### Crystals that contain nitrogen: computed volume per atom and formation energy

The table below lists the volume per atom and formation energy of 7 crystals that contain nitrogen, calculated with r2SCAN in VASP. The column with the mean atomic mass is derived from the formula, not from the calculated results.

| crystal | structure | volume per atom (Å³) | mean atomic mass (u) | formation energy (eV/atom) |
|---|---|---|---|---|
| La4AsN3 | Pm-3m | 21.8 | 84.07 | -1.31 |
| LuInN2 | P4/mmm | 13.2 | 79.45 | -0.99 |
| AlIn5N6 | P2/m | 12.0 | 57.09 | -0.12 |
| InBN2 | P-6m2 | 11.7 | 38.41 | 0.96 |
| Nb6CN5 | P2/m | 10.8 | 53.29 | -1.10 |
| HfTi6N7 | C2/m | 9.9 | 40.27 | -1.97 |
| Ti8CN7 | Cmmm | 9.6 | 30.81 | -1.88 |

The largest volume per atom in the table is found for La4AsN3 (21.8 Å³), and the smallest volume per atom for Ti8CN7 (9.6 Å³). Volume per atom and mean atomic mass follow each other loosely: the crystals with a larger volume per atom are mostly those with a higher mean atomic mass. An exception is found for InBN2 and Nb6CN5: InBN2 has the larger volume per atom of the two (11.7 Å³ against 10.8 Å³), yet its mean atomic mass is lower (38.41 u against 53.29 u).